# Films that contain rubidium: band gap, ionisation energy and electron affinity

The table below lists the band gap, ionisation energy and electron affinity of 7 films that contain rubidium, and every value in it was calculated with PBE in Quantum ESPRESSO 7.5.

<table>
<tr><th>crystal</th><th>crystal structure</th><th>film</th><th>band gap (eV)</th><th>ionisation energy (eV)</th><th>electron affinity (eV)</th></tr>
<tr><td>RbF(001)</td><td>rock salt</td><td>11.5 Å</td><td>4.86</td><td>5.679</td><td>0.821</td></tr>
<tr><td>Rb5H4Cl(001)</td><td>I4/mmm</td><td>9.3 Å</td><td>2.63</td><td>3.542</td><td>0.913</td></tr>
<tr><td>CsRbS(111)</td><td>–</td><td>9 Å, Cs at the surface</td><td>1.52</td><td>2.484</td><td>0.959</td></tr>
<tr><td>CsRbO(11-20)</td><td>–</td><td>8 Å, Rb at the surface</td><td>0.37</td><td>1.830</td><td>1.457</td></tr>
<tr><td>Rb2O(10-11)</td><td>R-3m</td><td>10.9 Å</td><td>0.31</td><td>1.776</td><td>1.470</td></tr>
<tr><td>RbNaS(111)</td><td>–</td><td>9 Å, Na at the surface</td><td>1.63</td><td>4.136</td><td>2.502</td></tr>
<tr><td>RbKGeF6(11-20)</td><td>P3m1</td><td>11.7 Å</td><td>5.31</td><td>7.848</td><td>2.538</td></tr>
</table>

As a rule of thumb for this table, a higher ionisation energy mostly comes with a larger band gap, even if not every pair of crystals follows it. The comparison of RbNaS(111) with Rb5H4Cl(001) goes against the trend. Although RbNaS(111) has the higher ionisation energy of the two, 4.136 eV rather than 3.542 eV, its band gap is smaller: 1.63 eV against 2.63 eV.